We calculated the band gap, electron affinity and ionisation energy of 9 single layers with r2SCAN+D3(BJ) in VASP. The table gives the values. The geometries came from an earlier relaxation with PBEsol.

```
crystal      band gap (eV)  electron affinity (eV)  ionisation energy (eV)
ZnCdCl4               4.96                   3.196                    8.16
SnPb3I8               2.49                   3.628                    6.11
GeP                   1.97                   3.893                    5.86
Si3AsP2               1.85                   3.963                    5.81
Si3As2P               1.74                   3.882                    5.62
In2Te5                1.34                   3.840                    5.18
PbP                   0.83                   4.721                    5.55
Ge3Sn3Se8S4           0.59                   5.500                    6.10
Ge5SnSe8S4            0.41                   5.581                    5.99
```

Crystals with a larger electron affinity mostly had a smaller band gap. Comparing GeP with In2Te5 went against the tendency: the electron affinity of GeP was larger (3.893 eV against 3.840 eV), yet its band gap was larger (1.97 eV against 1.34 eV). The band gap ranged from 0.41 eV for Ge5SnSe8S4 to 4.96 eV for ZnCdCl4, so these two crystals had the smallest and the largest band gap in the set.